# Crystals that contain niobium: density and mean nearest-neighbour distance

We calculated the density and mean nearest-neighbour distance of 10 crystals that contain niobium with PBEsol, using VASP, and the results are listed below.

\begin{tabular}{lrrr}
\hline
crystal & structure & density (g/cm³) & mean nearest-neighbour distance (Å) \\
\hline
Ca2NbO4 & I4/mmm & 4.2 & 2.052 \\
Li2NbVO6 & R-3 & 4.3 & 1.906 \\
NbGeC2 & P3m1 & 6.1 & 2.016 \\
NbAlTlAs2 & P-4m2 & 6.7 & 2.686 \\
ZrNb3O8 & Cmmm & 6.7 & 2.141 \\
ZrTi3Nb2N6 & P4/mmm & 6.9 & 2.105 \\
Nb4InC3 & P6\_3/mmc & 8.2 & 2.289 \\
NbCoPtSi2 & I-4m2 & 9.7 & 2.406 \\
Ta2NbC3 & P-6m2 & 10.5 & 2.134 \\
NbW2Mo & P2/m & 14.5 & 2.734 \\
\hline
\end{tabular}

On the whole, a higher density goes with a larger mean nearest-neighbour distance in this table. Expect some exceptions. The tendency does not hold for Ta2NbC3 and NbAlTlAs2. The density of Ta2NbC3 is 10.5 g/cm³ and that of NbAlTlAs2 is 6.7 g/cm³, but the mean nearest-neighbour distance of Ta2NbC3 (2.134 Å) is smaller than that of NbAlTlAs2 (2.686 Å). The mean nearest-neighbour distance ranges from 1.906 Å for Li2NbVO6 up to 2.734 Å for NbW2Mo.